### Elastic constant C11, shear modulus, elastic constant C12 and lattice parameter a of crystals of space group R-3m that contain sulfur

For 7 crystals of space group R-3m that contain sulfur I have put together the elastic constant C11, shear modulus, elastic constant C12 and lattice parameter a below. None of these numbers are measured. They come from PBE+D3(BJ) calculations run in VASP.

```
crystal	C11 (GPa)	shear modulus (GPa)	C12 (GPa)	a (Å)
Bi2Te2S	82.5	23.06	20.73	4.2471
Y2Te2S	75.5	22.16	15.82	4.1164
Bi2S3	95.5	24.27	27.06	4.0127
Sb2S3	101.4	25.52	28.48	3.8795
In2S3	114.3	23.82	43.32	3.8099
MgAl2Se2S2	97.5	20.78	34.86	3.7851
GaS	107.9	21.81	29.90	3.5970
```

The elastic constant C11 is highest for In2S3 (114.3 GPa) and lowest for Y2Te2S (75.5 GPa). As a rough guide, the crystals whose elastic constant C12 is higher are mostly also the ones whose elastic constant C11 is higher. An example that does not fit is MgAl2Se2S2, whose elastic constant C12 of 34.86 GPa is higher than the 28.48 GPa of Sb2S3, while its elastic constant C11, at 97.5 GPa, is lower than the 101.4 GPa of Sb2S3.